**Calculated band gaps for crystals that contain germanium**

The band gaps given here for 15 crystals that contain germanium were obtained by calculation, using PBE as implemented in GPAW. Before these calculations, all structures were relaxed with a different method, r2SCAN. The mean atomic mass depends only on the formula and is listed for reference, not as a calculated result. As a rule, PBE gives band gaps that lie below the measured ones. These results do not tell whether every crystal listed can actually be made. Some are known only from calculations.

| crystal | band gap (eV) | mean atomic mass (u) |
|---|---|---|
| Ti2TaPd3Si2Ge (Pm) | 0.00 | 81 |
| SiGe2Pb (I-42d) | 0.00 | 95 |
| TaSi3Ge2C2 (Pm) | 0.00 | 54 |
| TaWSi3Ge (Cm) | 0.00 | 87 |
| SiGe4Sn3 (P3m1) | 0.00 | 84 |
| Ge5Pb (I-4m2) | 0.00 | 95 |
| Si3GeSn2 (Imm2) | 0.24 | 66 |
| Ge3SnTe4 (C2/m) | 0.28 | 106 |
| Si6Ge5Sn (P31m) | 0.28 | 54 |
| SrGeTeS6 (P-31c) | 0.29 | 53 |
| Si3Ge (R3m) | 0.53 | 39 |
| ZrTiGe2O6 (I4mm) | 1.59 | 38 |
| Si2GeSnO8 (Pm) | 2.44 | 31 |
| GeO2 (P6_222) | 3.37 | 35 |
| SiGeO4 (P1) | 4.56 | 27 |

Looking at the band gap and the mean atomic mass side by side, one tends to fall as the other rises. Ge3SnTe4 and Ti2TaPd3Si2Ge go against this tendency. The band gap of Ge3SnTe4 (0.28 eV) is larger than that of Ti2TaPd3Si2Ge (0.00 eV), yet its mean atomic mass (106 u) is higher than the mean atomic mass of Ti2TaPd3Si2Ge (81 u). Among the crystals, 4 contain oxygen. Their mean band gap is 2.99 eV, compared with 0.15 eV for the others.